**Calculated band gap, formation energy and mean nearest-neighbour distance of crystals that contain arsenic**

This table contains 10 crystals that contain arsenic. Their band gap, formation energy and mean nearest-neighbour distance were computed with r2SCAN in VASP.

```
crystal       structure  band gap (eV)  formation energy (eV/atom)  mean nearest-neighbour distance (Å)
SrCa2AsN         P4/mmm           0.65                      -1.208                                 2.62
Sb3As              R-3m           0.00                       0.014                                 2.73
ZnBePb2As4           P1           0.00                      -0.098                                 2.41
Ga3AgAs2Te2       P-4m2           0.24                      -0.363                                 2.55
CaSbAsO6           P312           3.84                      -2.045                                 1.92
In5As4P            Imm2           0.24                      -0.386                                 2.61
In5Sb2As3         I-4m2           0.00                      -0.313                                 2.71
NaMg4As2P        P4/mmm           1.18                      -0.698                                 2.73
Cs3BiAs2F18         P-3           3.83                      -2.577                                 1.99
ZnGeAsP      I2_12_12_1           1.19                      -0.253                                 2.38
```

A larger band gap is in general accompanied by a lower formation energy. An exception is formed by ZnGeAsP and In5As4P: ZnGeAsP has the larger band gap (1.19 eV against 0.24 eV), yet its formation energy is higher (-0.253 eV/atom against -0.386 eV/atom).